Crystals that contain selenium: calculated volume per atom, shear modulus, bulk modulus and density

The volume per atom, shear modulus, bulk modulus and density in this table belong to 11 crystals that contain selenium and result from calculations with PET-MAD-S 1.6 in UPET.

```json
[
  {"crystal": "Hg6TeSe3S2 (Pm)", "volume per atom (Å³)": 29.41, "shear modulus (GPa)": 12.5, "bulk modulus (GPa)": 47, "density (g/cm³)": 7.68},
  {"crystal": "Hg6TeSe2S3 (P3m1)", "volume per atom (Å³)": 28.80, "shear modulus (GPa)": 13.6, "bulk modulus (GPa)": 48, "density (g/cm³)": 7.62},
  {"crystal": "ZnCd4Hg3Se8 (Cm)", "volume per atom (Å³)": 28.34, "shear modulus (GPa)": 15.6, "bulk modulus (GPa)": 49, "density (g/cm³)": 6.40},
  {"crystal": "LaSeBr (Pnma)", "volume per atom (Å³)": 27.96, "shear modulus (GPa)": 17.4, "bulk modulus (GPa)": 44, "density (g/cm³)": 5.89},
  {"crystal": "Ag3PSe4 (Pmn2_1)", "volume per atom (Å³)": 24.32, "shear modulus (GPa)": 13.1, "bulk modulus (GPa)": 41, "density (g/cm³)": 5.72},
  {"crystal": "Sn2Te2SeS (Pm)", "volume per atom (Å³)": 29.60, "shear modulus (GPa)": 10.5, "bulk modulus (GPa)": 22, "density (g/cm³)": 5.64},
  {"crystal": "NaSc2AgTe2Se2 (P4/mmm)", "volume per atom (Å³)": 24.15, "shear modulus (GPa)": 32.6, "bulk modulus (GPa)": 66, "density (g/cm³)": 5.45},
  {"crystal": "Ge4TeSe3 (R3m)", "volume per atom (Å³)": 25.33, "shear modulus (GPa)": 16.7, "bulk modulus (GPa)": 27, "density (g/cm³)": 5.37},
  {"crystal": "Zn6Te3Se2S (P31m)", "volume per atom (Å³)": 25.05, "shear modulus (GPa)": 26.4, "bulk modulus (GPa)": 54, "density (g/cm³)": 5.33},
  {"crystal": "MgZn4Te3Se2 (I-4m2)", "volume per atom (Å³)": 26.89, "shear modulus (GPa)": 23.8, "bulk modulus (GPa)": 49, "density (g/cm³)": 5.10},
  {"crystal": "Al2CuAgSe4 (I-4)", "volume per atom (Å³)": 23.07, "shear modulus (GPa)": 22.0, "bulk modulus (GPa)": 61, "density (g/cm³)": 4.87}
]
```

As the volume per atom rises, the shear modulus tends to fall. Compare LaSeBr and Ag3PSe4: the volume per atom is 27.96 Å³ for LaSeBr and 24.32 Å³ for Ag3PSe4, while the shear modulus is 17.4 GPa and 13.1 GPa. So LaSeBr has the larger volume per atom but a higher shear modulus. Ag3PSe4 and NaSc2AgTe2Se2 have nearly the same volume per atom (24.32 Å³ and 24.15 Å³) but clearly different shear moduli: 13.1 GPa and 32.6 GPa. The mean volume per atom is 23.85 Å³ for the 3 crystals that contain silver and 27.67 Å³ for the rest.